Table of lattice parameter b, lattice parameter a and band gap for crystals of space group Cmm2 that contain selenium

For 8 crystals of space group Cmm2 that contain selenium, we calculated the lattice parameter b, lattice parameter a and band gap with PBEsol in VASP, and the results are listed in the table.

| crystal | b (Å) | a (Å) | band gap (eV) |
|---|---|---|---|
| TaAg3Te2Se2 | 9.0377 | 8.511 | 1.3 |
| Ti2TaVSe8 | 8.7175 | 8.658 | 0.0 |
| MgCd3Se2S2 | 8.3720 | 8.367 | 1.2 |
| Zn3CdSe2S2 | 7.9611 | 7.915 | 1.2 |
| TaCu3Se2S2 | 7.9368 | 7.675 | 1.6 |
| NbCu3Se2S2 | 7.9234 | 7.662 | 1.4 |
| VCu3Se2S2 | 7.8087 | 7.519 | 0.9 |
| FeCu3Se2S2 | 7.7340 | 7.394 | 0.0 |

Knowing the band gap of a crystal here tells you little about its lattice parameter b. Going down a group changes one element at a time in VCu3Se2S2 0.9 eV, NbCu3Se2S2 1.4 eV, TaCu3Se2S2 1.6 eV, and the band gap increases at every step.